### Screening of crystals of space group I4_1/a that contain oxygen: volume per atom and density

Listed below are the volume per atom and density of 9 crystals of space group I4_1/a that contain oxygen, as obtained from calculations at the PET-MAD-S 1.6 level with UPET. The column for mean atomic mass is derived from the chemical formulae rather than from the calculations.

| crystal | mean atomic mass (u) | volume per atom (Å³) | density (g/cm³) |
|---|---|---|---|
| BaMoO4 | 49.55 | 16.76 | 4.910 |
| SrWO4 | 55.91 | 14.63 | 6.345 |
| SrMoO4 | 41.26 | 14.60 | 4.693 |
| NaIO4 | 35.65 | 13.94 | 4.247 |
| CaMoO4 | 33.34 | 12.98 | 4.263 |
| CaSeO4 | 30.51 | 12.36 | 4.098 |
| MgMoO4 | 30.71 | 10.91 | 4.674 |
| ZnCu2O4 | 36.64 | 9.67 | 6.288 |
| NiCu2O4 | 35.68 | 9.56 | 6.201 |

Among the crystals in the table, SrWO4 has the highest density, at 6.345 g/cm³, and CaSeO4 has the lowest density, at 4.098 g/cm³. In the majority of cases, the crystals of higher mean atomic mass are also those of higher density. BaMoO4 and ZnCu2O4 go against this tendency. BaMoO4 has the higher mean atomic mass of the two (49.55 u against 36.64 u). Yet its density is lower: 4.910 g/cm³ against 6.288 g/cm³. Although the atoms of BaMoO4 are heavier, it is the less dense of the two. This follows from the volume per atom, which is 16.76 Å³ for BaMoO4 against 9.67 Å³ for ZnCu2O4. Moving down the group for the element that varies gives MgMoO4 4.674 g/cm³, CaMoO4 4.263 g/cm³, SrMoO4 4.693 g/cm³, BaMoO4 4.910 g/cm³, a sequence in which the density follows no single direction.